### Results for crystals that contain oxygen: elastic constant C44 and Poisson's ratio

This table collects 11 crystals that contain oxygen. Their elastic constant C44 and Poisson's ratio were calculated with MACE 0.3.16 at the MACE-MPA-0 level.

```
crystal     structure  C44 (GPa)  Poisson's ratio
LaAlO3           R-3c     103.41             0.27
Ba3Zr2PbO9      P-3m1      76.04             0.27
MoTe2O9         P-3m1     160.28             0.23
SiGe6O8         F-43m      30.36             0.31
Y3TiO6          P-62m      24.41             0.37
LaMgPO           R-3m      58.18             0.28
TaPO5          P4/nmm      51.59             0.26
Sr2ZrOsO6      P4/mmm      54.54             0.32
LiNbAgBiO6         R3      51.82             0.29
CsNaNb2O6      P4/mmm      78.96             0.25
Rb2Li2Br2O     I4/mmm       7.27             0.28
```

There is a general trend in the table for the elastic constant C44 to be lower where the Poisson's ratio is higher. One exception is Sr2ZrOsO6. Its Poisson's ratio is higher than that of Rb2Li2Br2O (0.32 against 0.28), yet its elastic constant C44 is higher (54.54 GPa against 7.27 GPa). A further case is LaMgPO compared with TaPO5. Here LaMgPO has the higher Poisson's ratio, 0.28 against 0.26, and still its elastic constant C44 (58.18 GPa) is higher than that of TaPO5 (51.59 GPa).